The table lists the electron affinity and minimum direct gap of 16 films with (100) faces, calculated with LDA in VASP. Structures relaxed previously with PBEsol were used for these calculations.

```json
[
  {"crystal": "AlNO4(100)", "crystal structure": "P2_1", "film": "7.8 Å", "electron affinity (eV)": 6.2, "minimum direct gap (eV)": 2.149},
  {"crystal": "AlIn2P3(100)", "crystal structure": "I-4m2", "film": "6.1 Å", "electron affinity (eV)": 5.1, "minimum direct gap (eV)": 0.754},
  {"crystal": "SiO2(100)", "crystal structure": "Pna2_1", "film": "10.2 Å", "electron affinity (eV)": 4.9, "minimum direct gap (eV)": 2.255},
  {"crystal": "Al2In3As5(100)", "crystal structure": "Imm2", "film": "6.3 Å", "electron affinity (eV)": 4.9, "minimum direct gap (eV)": 0.625},
  {"crystal": "AlPS4(100)", "crystal structure": "I-4", "film": "11.1 Å", "electron affinity (eV)": 4.8, "minimum direct gap (eV)": 1.975},
  {"crystal": "ZrTiO4(100)", "crystal structure": "C2/m", "film": "18.2 Å", "electron affinity (eV)": 4.7, "minimum direct gap (eV)": 3.063},
  {"crystal": "Al3As2P(100)", "crystal structure": "I-4m2", "film": "7.9 Å", "electron affinity (eV)": 4.6, "minimum direct gap (eV)": 1.540},
  {"crystal": "Ag2SnTe3(100)", "crystal structure": "Imm2", "film": "4.6 Å", "electron affinity (eV)": 4.4, "minimum direct gap (eV)": 0.612},
  {"crystal": "GeSn2C(100)", "crystal structure": "Pmn2_1", "film": "7.8 Å", "electron affinity (eV)": 4.4, "minimum direct gap (eV)": 0.505},
  {"crystal": "GaIn2As3(100)", "crystal structure": "I-4m2", "film": "4.2 Å", "electron affinity (eV)": 4.2, "minimum direct gap (eV)": 1.047},
  {"crystal": "Li2SnO3(100)", "crystal structure": "Cmc2_1", "film": "5.0 Å", "electron affinity (eV)": 4.1, "minimum direct gap (eV)": 2.425},
  {"crystal": "Al2AsP(100)", "crystal structure": "Pmn2_1", "film": "3.9 Å", "electron affinity (eV)": 4.0, "minimum direct gap (eV)": 2.013},
  {"crystal": "ZrO2(100)", "crystal structure": "P4_2/nmc", "film": "3.6 Å", "electron affinity (eV)": 3.0, "minimum direct gap (eV)": 3.582},
  {"crystal": "RbLiSe(100)", "crystal structure": "P4/nmm", "film": "6.8 Å", "electron affinity (eV)": 2.5, "minimum direct gap (eV)": 1.848},
  {"crystal": "Y2TeO2(100)", "crystal structure": "I4/mmm", "film": "7.8 Å", "electron affinity (eV)": 2.3, "minimum direct gap (eV)": 0.828},
  {"crystal": "BaIF(100)", "crystal structure": "P4/nmm", "film": "13.8 Å", "electron affinity (eV)": 1.7, "minimum direct gap (eV)": 3.674}
]
```

Of the crystals listed, BaIF(100) has the largest minimum direct gap, at 3.674 eV, and GeSn2C(100) the smallest, at 0.505 eV. Within this set, the electron affinity cannot be inferred from the minimum direct gap, as no clear relation between them is seen. Among the 3 crystals that contain indium, the minimum direct gap averages 0.809 eV, against 2.036 eV among the others.